The table lists 8 point defects in crystals that contain phosphorus with their maximum shift of a host atom and maximum gap near the Fermi level. All values were calculated with PBE in GPAW 26.7.0.

```
crystal    crystal structure                                             defect  max. shift of a host atom (Å)  max. gap near the Fermi level (eV)
AsPTe3                     –          Te-on-P antisite, sheet, cell of 30 atoms                          0.301                               0.390
SiGe5AsP5                  –   P vacancy (site 2 of 5), sheet, cell of 35 atoms                          0.423                               0.552
GeP                        –   P vacancy (site 3 of 3), sheet, cell of 35 atoms                          0.301                               0.562
Al8AsP7                 Pmm2   P-on-Al antisite (site 1 of 6), cell of 32 atoms                          0.056                               0.591
BP               zinc blende                  B-on-P antisite, cell of 54 atoms                          0.134                               1.068
Al2AsP                 P-4m2                 P-on-As antisite, cell of 32 atoms                          0.065                               1.315
AlGa3P4                 P3m1  Al-on-Ga antisite (site 3 of 3), cell of 32 atoms                          0.019                               1.445
BPO4                     I-4                        P vacancy, cell of 29 atoms                          0.867                               4.583
```

The maximum gap near the Fermi level is largest for the P vacancy in BPO4 (4.583 eV) and smallest for the Te-on-P antisite in AsPTe3 (0.390 eV). No clear link between the maximum shift of a host atom and the maximum gap near the Fermi level appears in these results. Of the crystals in the table, 4 contain arsenic. They average 0.712 eV in maximum gap near the Fermi level. The remaining crystals average 1.915 eV.